# Crystals of space group R-3m: net spin moments per atom

Listed below are the net spin moments per atom of 16 crystals of space group R-3m. The numbers come from calculations with r2SCAN as the method and VASP as the code. Lattice and atomic positions were taken from an earlier relaxation carried out with PBE+U. The mean atomic mass in the table is not a calculated result but follows directly from the formula.

```
crystal,mean atomic mass (u),net moment per atom (μB)
Ba2Co2NiO6,49.7,0.00
Li2VCo3O8,26.4,0.00
Li2Mn3NiO8,26.1,0.00
Li2Mn3BiO8,36.8,0.00
Ba2CaV2O8,41.9,0.00
V3MnCu4O8,36.9,0.10
Rb2Ni3SnF12,38.5,0.11
Na5CrF8,22.8,0.21
FeNi6O8,35.7,0.27
Cs2HfMn3F12,46.5,0.28
VNi3Cu4O8,38.1,0.31
Rb2LiV3F12,31.0,0.33
YCr4Bi3O14,52.2,0.36
K2CaCo2F8,29.9,0.46
LiMn3CoO8,27.6,0.69
Li5MnCr4O10,22.9,0.80
```

For the 3 crystals that contain chromium, the net spin moment per atom averages 0.46 μB. The others average 0.20 μB. In these data the mean atomic mass does not follow the net spin moment per atom in any evident way.